### Results for films with (010) faces: mean nearest-neighbour distance and work function

For 13 films with (010) faces, the mean nearest-neighbour distance and work function were calculated with r2SCAN using the unnamed plane-wave code, and the table gives the results.

| crystal | crystal structure | film | mean nearest-neighbour distance (Å) | work function (eV) |
|---|---|---|---|---|
| NbMo(010) | Cmmm | 9.1 Å | 2.712 | 4.519 |
| ScWO4(010) | Cmmm | 10.4 Å | 1.965 | 4.154 |
| Ta3WMo2(010) | Amm2 | 4.8 Å | 2.536 | 3.817 |
| AlCu(010) | C2/m | 6.0 Å | 2.477 | 4.750 |
| InSn(010) | C2/m | 10.1 Å | 3.162 | 4.053 |
| TiNbO4(010) | Cmmm | 10.1 Å | 1.933 | 4.104 |
| CaGaPt(010) | Pnma | 4.4 Å | 2.572 | 2.616 |
| WMo(010) | Imma | 8.9 Å | 2.667 | 4.748 |
| TiW2(010) | Cmmm | 13.5 Å | 2.679 | 4.626 |
| TaV2MoC4(010) | C2/m | 4.5 Å | 2.053 | 4.317 |
| MgAl5(010) | C2/m | 4.4 Å | 2.800 | 4.069 |
| TaW3Mo(010) | Fmm2 | 4.5 Å | 2.601 | 4.659 |
| AgSbSe(010) | Pnma | 8.6 Å | 2.577 | 4.971 |

At 4.971 eV, the work function of AgSbSe(010) is the largest in the set, and at 2.616 eV, that of CaGaPt(010) is the smallest. Across the table, the work function says little about the mean nearest-neighbour distance. InSn(010) and TiNbO4(010) match closely in work function (4.053 eV, 4.104 eV) yet not in mean nearest-neighbour distance (3.162 Å, 1.933 Å).